Table of minimum direct gap, elastic constant C44 and transverse speed of sound for crystals that contain scandium

CP2K 2026.2 was used to calculate the minimum direct gap, elastic constant C44 and transverse speed of sound of 6 crystals that contain scandium with rev-vdW-DF2, and the results were entered in the table.

| crystal | structure | minimum direct gap (eV) | C44 (GPa) | transverse speed of sound (km/s) |
|---|---|---|---|---|
| ScAuSn | half-Heusler | 1.4 | 55.55 | 2.29 |
| ScPtSb | half-Heusler | 0.6 | 60.20 | 2.41 |
| ScInN2 | P3m1 | 1.3 | 46.03 | 3.01 |
| ScNiSb | half-Heusler | 1.2 | 64.22 | 3.18 |
| ScGaN2 | R-3m | 2.7 | 76.99 | 4.17 |
| Sc2AlN3 | P-3m1 | 1.8 | 141.45 | 5.99 |

The table showed a tendency for crystals of higher elastic constant C44 to have a higher transverse speed of sound. Compared with ScInN2, ScAuSn had a higher elastic constant C44, 55.55 GPa against 46.03 GPa, but a lower transverse speed of sound, 2.29 km/s against 3.01 km/s, contrary to the tendency.